Using GPAW with PBEsol, we computed the mean nearest-neighbour distance and formation energy of 15 crystals of two elements, and the table reports the results.

| crystal | structure | mean nearest-neighbour distance (Å) | formation energy (eV/atom) |
|---|---|---|---|
| Fe7O8 | R-3m | 2.067 | -0.978 |
| PdTe2 | CdI2 type | 2.693 | -0.374 |
| Li3Ga2 | R-3m | 2.660 | -0.325 |
| SnS2 | I4/mcm | 2.386 | -0.261 |
| Rb2Hg7 | P-3m1 | 3.144 | -0.220 |
| Mg2Pb | antifluorite | 2.952 | -0.105 |
| Ta3Mo | P2/m | 2.774 | -0.057 |
| Ga4Ag | P-6m2 | 2.830 | -0.011 |
| FeNi | R-3m | 2.481 | 0.010 |
| Ge4Sn | Imm2 | 2.494 | 0.027 |
| NiCu | WC type | 2.471 | 0.030 |
| MnZn6 | Cmmm | 2.575 | 0.060 |
| ZnHg3 | I4/mmm | 3.083 | 0.087 |
| CoNi | CsCl type | 2.398 | 0.172 |
| CuIr | Cmmm | 2.564 | 0.223 |

Sorting the crystals by mean nearest-neighbour distance does not bring any clear order into their formation energies. Among these crystals, CuIr has the highest formation energy, 0.223 eV/atom, and Fe7O8 the lowest, -0.978 eV/atom.